Distance to the site's neighbours and substitution energy of point defects in crystals that contain zinc

Each row of the table is one of 9 point defects in crystals that contain zinc, and the columns give the distance to the site's neighbours and substitution energy. These numbers were not measured but calculated, with SevenNet-0 in SevenNet 0.13.0.

```
crystal,crystal structure,defect,mean distance to neighbours (Å),substitution energy (eV)
Cu2ZnSnSe4,I-4,"Zr-doped, cell of 40 atoms",2.5847,-1.71
InGaZnO4,R3m,"F-doped, cell of 28 atoms",2.3375,-0.14
Zn3SeS2,R3,"In-doped, cell of 24 atoms",2.5649,0.75
MgZn4Te5,R3m,"Sb-doped, cell of 30 atoms",2.6263,0.93
VZn2BAs4,I-4,"Ge-doped, cell of 32 atoms",2.4762,-0.55
MgZnCdO3,P3m1,"N-doped, cell of 24 atoms",2.2449,3.97
Mg4ZnHgSe2S4,Cm,"N-doped, cell of 24 atoms",2.0580,2.66
Zn3CdSeS3,P3m1,"Al-doped, +3% biaxial strain in the (0001) plane, cell of 32 atoms",2.3235,-0.56
LiZnSb,Pmmn,"Cd-doped, +0.5% biaxial strain in the (100) plane, cell of 24 atoms",3.1297,1.34
```

Among these crystals, the distance to the site's neighbours is largest for Cd-doped LiZnSb, where it reaches 3.1297 Å. It is smallest for N-doped Mg4ZnHgSe2S4, at 2.0580 Å. It is natural to ask whether the substitution energy and the distance to the site's neighbours are linked. For the crystals in this table, there is no clear sign that they are. On average, the distance to the site's neighbours is 2.3097 Å for the 3 crystals that contain magnesium and 2.5694 Å for all the others. Each defect is neutral, and its energy is counted for atoms exchanged with the pure elements.